For 16 crystals that contain oxygen, the minimum direct gaps were calculated in CP2K 2026.2 at the PBE level and are listed in the table. All calculations start from structures relaxed with r2SCAN. Only the mean atomic mass is not a calculated value. It is derived from the formula.

| crystal | mean atomic mass (u) | minimum direct gap (eV) |
|---|---|---|
| GeO2 (P4_12_12) | 34.88 | 3.5 |
| TiSi2O6 (C222) | 22.23 | 4.2 |
| LuAlO3 (R-3c) | 49.99 | 5.2 |
| NaLaHfPbO6 (F-43m) | 64.36 | 2.6 |
| ZrHfSi2O8 (Pmmm) | 37.82 | 1.9 |
| Y2O3 (P2_1/m) | 45.16 | 2.8 |
| Ca2PbO4 (Pbam) | 50.19 | 1.9 |
| Al2SiO5 (Cmcm) | 20.26 | 5.8 |
| HfTiO4 (P-4m2) | 48.39 | 2.4 |
| Al2O3 (C2/m) | 20.39 | 5.0 |
| Sc2O3 (C2/m) | 27.58 | 3.9 |
| LaSO (Cmce) | 62.32 | 2.0 |
| KSi2BO6 (P2_12_12_1) | 20.21 | 5.6 |
| SnO2 (Pbcn) | 50.24 | 1.3 |
| Na3VO4 (I-42m) | 22.99 | 4.1 |
| Al2O3 (R3m) | 20.39 | 4.3 |

Crystals with a larger minimum direct gap mostly have a lower mean atomic mass. Compare LuAlO3 and Sc2O3: the minimum direct gap of LuAlO3 is larger (5.2 eV against 3.9 eV), while its mean atomic mass of 49.99 u is higher than the 27.58 u of Sc2O3. The same happens for NaLaHfPbO6 compared with ZrHfSi2O8. With 2.6 eV against 1.9 eV, NaLaHfPbO6 has the larger minimum direct gap of the two, while its mean atomic mass (64.36 u) is higher than that of ZrHfSi2O8 (37.82 u). The 4 crystals that contain aluminium have a mean minimum direct gap of 5.1 eV, the others one of 3.0 eV. The minimum direct gap is largest for Al2SiO5 and smallest for SnO2, with values of 5.8 eV and 1.3 eV.